# Minimum optical phonon frequency, formation energy and density for a set of crystals of space group Cm that contain carbon

Each row is one of 7 crystals of space group Cm that contain carbon. The columns give the minimum optical phonon frequency, formation energy and density. These were calculated in UPET with PET-MAD-S 1.6.

| crystal | min. optical phonon at Γ (cm⁻¹) | formation energy (eV/atom) | density (g/cm³) |
|---|---|---|---|
| Li4GeCS6 | 62 | -0.780 | 2.1 |
| HfSi3Ge2C2 | 82 | 0.036 | 6.1 |
| GeSn4C | 51 | 0.424 | 6.1 |
| Zr3Ti3C2N4 | 155 | -1.667 | 6.2 |
| Si3Ge2PbC2 | 36 | 0.344 | 5.2 |
| Si9GeC4 | 140 | 0.178 | 3.2 |
| Zr3HfC2N2 | 130 | -1.595 | 8.4 |

The formation energy ranges from -1.667 eV/atom for Zr3Ti3C2N4 to 0.424 eV/atom for GeSn4C. Crystals with a higher formation energy mostly have a lower minimum optical phonon frequency. The tendency does not hold for Si9GeC4 and Li4GeCS6. The formation energy of Si9GeC4 is higher (0.178 eV/atom, against -0.780 eV/atom for Li4GeCS6). Its minimum optical phonon frequency is higher (140 cm⁻¹, against 62 cm⁻¹). The 3 crystals that contain silicon have a mean formation energy of 0.186 eV/atom. The others have a mean of -0.904 eV/atom.

Calculations like these cannot tell whether every crystal here can be made. Some are known only on paper.